Below, 14 crystals that contain tellurium are listed together with their mean nearest-neighbour distance and minimum optical phonon frequency. All values were obtained from calculations with PET-OMAD-S in UPET 0.3.1.

```
crystal      structure  mean nearest-neighbour distance (Å)  min. optical phonon at Γ (cm⁻¹)
Mo2TeSO12         I4mm                               1.7044                             -108
Mg3Zn3TeS5        P3m1                               2.3803                               28
Mg6TeSe3S2          C2                               2.5097                               59
BeCd4Te3Se2         Cm                               2.5512                               29
KAlTeS            Pmm2                               2.5704                               62
Mg7HgTe2Se6       Amm2                               2.6025                               22
CdAg2GeTe4       I-42m                               2.6842                               34
Cd3HgTe2Se2         Pm                               2.6855                               14
Mg4TeSeS2         Cmmm                               2.6929                               45
KInTeS            Pmm2                               2.7099                               13
Na6GeTe           Pmmm                               2.9214                              -57
TlAgTe            Pnma                               2.9401                               23
Sn2Pb6TeSe7         Pm                               3.0125                               20
KNaTe           P4/nmm                               3.2428                               57
```

Values of mean nearest-neighbour distance extend from 1.7044 Å, calculated for Mo2TeSO12, up to 3.2428 Å, calculated for KNaTe. Within this set, the minimum optical phonon frequency gives no clear indication of the mean nearest-neighbour distance. By convention, imaginary phonon frequencies are given as negative numbers in the table. A structure with such frequencies is not stable in the form considered.